The following table gathers calculated transverse speed of sound, formation energy and bulk modulus for 14 crystals of two elements. The calculations were performed in VASP at the optB86b-vdW level.

```
crystal     structure  transverse speed of sound (km/s)  formation energy (eV/atom)  bulk modulus (GPa)
SiGe      zinc blende                              3.76                      0.0380               76.00
AlRh7           Fm-3m                              3.56                     -0.2640              258.90
AlAs      zinc blende                              3.27                     -0.4921               69.86
AlIr7           Fm-3m                              3.14                     -0.2225              332.66
NiSi2        fluorite                              3.14                     -0.3362              145.84
GaAs      zinc blende                              2.80                     -0.3154               64.73
NbIr           P4/mmm                              2.76                     -0.5558              272.44
NbGe        rock salt                              2.65                     -0.1173              147.45
TaGe        rock salt                              2.31                      0.1150              157.59
HfGe        rock salt                              2.21                     -0.6167              120.74
CuIr           P4/mmm                              2.15                      0.2732              239.38
InAs      zinc blende                              2.12                     -0.1822               51.46
ThBi        NiAs type                              1.54                     -0.5139               69.62
Ga2Pt    antifluorite                              1.39                     -0.5520              118.15
```

No crystal in the table exceeds AlIr7 in bulk modulus (332.66 GPa), and none falls below InAs (51.46 GPa). Knowing the bulk modulus of a crystal in this set would tell one little about its transverse speed of sound. Although the bulk modulus of AlAs, 69.86 GPa, is close to that of ThBi, 69.62 GPa, their transverse speeds of sound differ markedly, at 3.27 km/s and 1.54 km/s. Averaged over the 3 crystals that contain iridium, the bulk modulus is 281.49 GPa, compared with 116.39 GPa for the others. Down the group, the bulk modulus decreases steadily: AlAs 69.86 GPa, GaAs 64.73 GPa, InAs 51.46 GPa.